# Shear modulus, elastic constant C12, elastic constant C33 and formation energy for a set of crystals of space group R-3m

Table contents: shear modulus, elastic constant C12, elastic constant C33 and formation energy of 10 crystals of space group R-3m, from PET-MAD-S 1.6 calculations performed with UPET.

```
crystal    shear modulus (GPa)  C12 (GPa)  C33 (GPa)  formation energy (eV/atom)
Sc4AlN5                 164.36      109.6      461.9                      -2.043
ScAlN2                  172.13      110.9      515.9                      -1.798
LaYCF                    51.99       38.4      124.9                      -1.753
Y2ScInN4                104.94       94.7      339.3                      -1.530
ScAl2InN4               151.74      133.6      511.0                      -1.188
GaAlN2                  173.29      137.3      601.4                      -0.835
Sc4C3                    55.79       87.5      194.1                      -0.530
GaPd3Pb2                 20.88       75.0      181.2                      -0.318
ZrMoSi2                  54.27       85.0      194.1                      -0.276
Zn6AsP3                  38.73       55.0      135.8                      -0.089
```

The data show a general trend of elastic constant C33 rising with elastic constant C12. For ScAl2InN4 and ScAlN2 the trend does not hold: ScAl2InN4 has the higher elastic constant C12 (133.6 GPa, 110.9 GPa for ScAlN2), and its elastic constant C33 of 511.0 GPa is lower than the 515.9 GPa of ScAlN2. Averaged over the 4 crystals that contain aluminium, the elastic constant C33 is 522.5 GPa. The other crystals average 194.9 GPa.